The table below contains 16 sheets that contain tellurium. For each of them it gives the mean nearest-neighbour distance and minimum direct gap, which were calculated with PBE+D3(BJ) using VASP 6.6.1.

```
crystal                              form  mean nearest-neighbour distance (Å)  minimum direct gap (eV)
W4TeS7                       single layer                               2.4359                    1.727
WMoTeS3                      single layer                               2.4511                    1.694
WMoTe2Se2                        2 layers                               2.6148                    1.167
Sc2Te3                       single layer                               2.8641                    1.000
WTeSe          parallel, Te over a hollow                               2.6063                    0.999
Bi2Sb2TeSe3S2                single layer                               2.8129                    0.928
ScSb3Te5Se                   single layer                               2.8610                    0.880
MoTeSe               parallel, Te over Se                               2.5987                    0.835
Sc2Te2Se                         3 layers                               2.8178                    0.823
BiSbTe3           turned 180°, Te over Te                               3.0513                    0.821
ZnSnTe2                          2 layers                               2.7132                    0.732
ZrTeSe                       single layer                               2.7552                    0.635
As2Te3                           2 layers                               2.7410                    0.581
Sb2TeSe2          turned 180°, Se over Sb                               2.9065                    0.470
Sb2Te2Se             parallel, Te over Sb                               2.9478                    0.457
Sb4Te5Se                         3 layers                               2.9981                    0.245
```

There is a tendency, with some exceptions, for the minimum direct gap to be smaller in crystals where the mean nearest-neighbour distance is larger. Not every pair follows the trend. Sc2Te3, whose mean nearest-neighbour distance is larger than that of ZnSnTe2 (2.8641 Å versus 2.7132 Å), has a minimum direct gap of 1.000 eV, which is larger than the 0.732 eV found for ZnSnTe2.